For 9 crystals of space group I-4m2, the band gaps were calculated with HSE03 using the unnamed plane-wave code, and the results are collected in the following table. All structures entering these calculations had previously been relaxed with PBE. Of the quantities in the table, the mean atomic mass is the one that follows from the formula rather than from a calculation.

```
crystal   mean atomic mass (u)  band gap (eV)
KAlF4                     23.7          8.327
KScF4                     26.7          8.080
TiVO4                     27.1          0.000
KGaF4                     30.8          7.236
TiNbO4                    34.1          0.000
Ca2CrWO8                  37.0          3.885
KInF4                     38.3          5.911
In5BiSb4                 127.0          0.000
Tl5BiSb4                 171.8          0.000
```

A steady fall of the band gap is seen in KAlF4 8.327 eV, KGaF4 7.236 eV, KInF4 5.911 eV, a series whose members differ only in one element taken from successive rows of the same group. Sorting the crystals by mean atomic mass reveals a general tendency for the band gap to be smaller where the mean atomic mass is higher. A counterexample is provided by KInF4, whose mean atomic mass of 38.3 u is higher than the 27.1 u of TiVO4, while its band gap of 5.911 eV is larger than that of TiVO4, which is 0.000 eV. The mean atomic mass is nearly identical for KScF4 and TiVO4, at 26.7 u and 27.1 u, but their band gap differs markedly, being 8.080 eV and 0.000 eV respectively. For the 4 crystals that contain potassium, the band gap averages 7.388 eV. The remaining entries average 0.777 eV.